Values of minimum optical phonon frequency, maximum zone-centre phonon frequency without LO shift and density of states near the Fermi level for crystals that contain iridium

With PBEsol in GPAW, the minimum optical phonon frequency, maximum zone-centre phonon frequency without LO shift and density of states near the Fermi level were calculated for 9 crystals that contain iridium, and the table collects the results.

<table>
<tr><th>crystal</th><th>min. optical phonon at Γ (cm⁻¹)</th><th>max. phonon at Γ, no LO shift (cm⁻¹)</th><th>DOS within 0.2 eV of the Fermi level (states/eV per atom)</th></tr>
<tr><td>Ir3Sn2S2 (R-3m)</td><td>−35</td><td>441.10</td><td>0.355</td></tr>
<tr><td>Co2IrSi3 (P4/mmm)</td><td>54</td><td>417.12</td><td>0.671</td></tr>
<tr><td>Ir3Pb (Cu3Au type)</td><td>70</td><td>172.73</td><td>1.315</td></tr>
<tr><td>Ti5Ir3 (P4/mmm)</td><td>76</td><td>339.10</td><td>0.672</td></tr>
<tr><td>TiAlCuIr (F-43m)</td><td>111</td><td>306.12</td><td>0.830</td></tr>
<tr><td>Ti2AlIr (P4/mmm)</td><td>131</td><td>323.99</td><td>1.012</td></tr>
<tr><td>Al3Ir (Cu3Au type)</td><td>135</td><td>375.15</td><td>0.269</td></tr>
<tr><td>TiCo2Ir (P4/mmm)</td><td>168</td><td>272.29</td><td>1.088</td></tr>
<tr><td>IrO2 (rutile)</td><td>177</td><td>743.44</td><td>0.475</td></tr>
</table>

No crystal in the table exceeds the density of states near the Fermi level of Ir3Pb (1.315 states/eV per atom), and none falls below that of Al3Ir (0.269 states/eV per atom). A higher density of states near the Fermi level mostly goes with a lower maximum zone-centre phonon frequency without LO shift. An exception is IrO2: its density of states near the Fermi level is higher than that of Al3Ir (0.475 states/eV per atom against 0.269 states/eV per atom), yet its maximum zone-centre phonon frequency without LO shift is higher (743.44 cm⁻¹ against 375.15 cm⁻¹). In the table below, negative frequencies denote imaginary modes, which show that the structure is not stable in this form.